## Results for crystals of two elements: mean nearest-neighbour distance, density of states near the Fermi level and density of states at the Fermi level

We ran AM05 calculations in VASP 6.6.1 for 9 crystals of two elements, and the table shows the resulting mean nearest-neighbour distance, density of states near the Fermi level and density of states at the Fermi level.

```
crystal           mean nearest-neighbour distance (Å)  DOS within 0.2 eV of the Fermi level (states/eV per atom)  DOS at the Fermi level (states/eV per atom)
ScN (rock salt)                                 2.236                                                        0.0                                         0.03
NbN (WC type)                                   2.226                                                        0.1                                         0.12
NbN (wurtzite)                                  1.984                                                        0.3                                         0.29
NiSi2 (fluorite)                                2.328                                                        0.3                                         0.29
HfN (rock salt)                                 2.242                                                        0.3                                         0.30
ZrN (rock salt)                                 2.275                                                        0.3                                         0.33
NiCu (WC type)                                  2.465                                                        0.9                                         0.75
NiCu (R-3m)                                     2.470                                                        0.9                                         0.78
NiCu (CsCl type)                                2.413                                                        1.6                                         1.44
```

Among the crystals in the table, NiCu (CsCl type) has the highest density of states at the Fermi level at 1.44 states/eV per atom, and ScN has the lowest at 0.03 states/eV per atom. On the whole, density of states at the Fermi level and density of states near the Fermi level rise together here: a higher density of states at the Fermi level usually comes with a higher density of states near the Fermi level. Of the crystals in the table, 3 contain copper. Their mean density of states at the Fermi level is 0.99 states/eV per atom, while the rest average 0.23 states/eV per atom.